# Surface energy, ionisation energy and maximum atomic spin moment in a set of films with (11-20) faces that contain oxygen

The table below lists the surface energy, ionisation energy and maximum atomic spin moment of 6 films with (11-20) faces that contain oxygen, all calculated with PBEsol in VASP.

| crystal | crystal structure | film | surface energy (J/m²) | ionisation energy (eV) | max. spin moment of an atom (μB) |
|---|---|---|---|---|---|
| LaGdO3(11-20) | P3m1 | 5.7 Å | 1.2 | 3.7 | 6.8 |
| Gd2SeO2(11-20) | P-3m1 | 3.9 Å | 1.0 | 4.8 | 6.8 |
| CaFeSO(11-20) | P6_3mc | 3.7 Å | 0.7 | 4.0 | 3.3 |
| CoAs2O6(11-20) | P-31m | 4.8 Å | 1.1 | 6.3 | 2.5 |
| ZnCoSO(11-20) | P3m1 | 6.9 Å | 0.1 | 5.2 | 2.4 |
| TiSbO3(11-20) | R3m | 5.6 Å | 0.2 | 3.7 | 0.3 |

Of the crystals in the table, LaGdO3(11-20) has the highest surface energy, at 1.2 J/m², and ZnCoSO(11-20) has the lowest surface energy, at 0.1 J/m². On the whole, the maximum atomic spin moment goes up with the surface energy: where the surface energy is higher, the maximum atomic spin moment tends to be larger too. The tendency does not hold everywhere. Compare CoAs2O6(11-20) and Gd2SeO2(11-20): the surface energy is 1.1 J/m² for CoAs2O6(11-20) and 1.0 J/m² for Gd2SeO2(11-20), while the maximum atomic spin moment is 2.5 μB for CoAs2O6(11-20) and 6.8 μB for Gd2SeO2(11-20), so the maximum atomic spin moment of CoAs2O6(11-20) is smaller.